### Films that contain palladium, mean nearest-neighbour distance and surface energy

The table lists the mean nearest-neighbour distance and surface energy of 18 films that contain palladium, calculated with PBEsol in VASP 6.6.1.

```
crystal,crystal structure,film,mean nearest-neighbour distance (Å),surface energy (J/m²)
NbPdSi(001),Pnma,3.7 Å,2.4520,2.4
PdTe2(10-10),CdI2 type,3.5 Å,2.6166,0.4
Au3Pd(100),I4/mmm,4.1 Å,2.7651,1.4
Pd2Pt3(100),C2/m,4.0 Å,2.6541,1.9
Ti2Pd3(001),Cmcm,4.6 Å,2.5065,1.7
Ni2Pd(100),Immm,5.2 Å,2.4451,2.3
NiPdSi(11-20),P3m1,7.9 Å,2.3270,1.6
PdSe2(100),Pa-3,9.3 Å,2.4530,0.4
PdSeS(001),P2_1/c,5.6 Å,2.2359,0.7
HfPdSi(001),Pnma,15.0 Å,2.5461,2.6
LiPd2Sn(110),Heusler,8.9 Å,2.6326,1.0
PdSb2(111),Pa-3,11.2 Å,2.6647,1.0
LiPd2Bi(110),Heusler,9.1 Å,2.6698,0.7
Mg3Pd(111),Cu3Au type,4.8 Å,2.7172,0.9
K2PdO2(010),Immm,5.3 Å,2.1987,0.5
NiPdSi2(100),P2_1,13.5 Å,2.3579,1.1
Al2Pd(311),antifluorite,5.3 Å,2.4738,1.7
LaZnPd2(10-10),P6_3/mmc,7.6 Å,2.6577,1.6
```

Sorting by the surface energy does not give any clear pattern in the mean nearest-neighbour distance.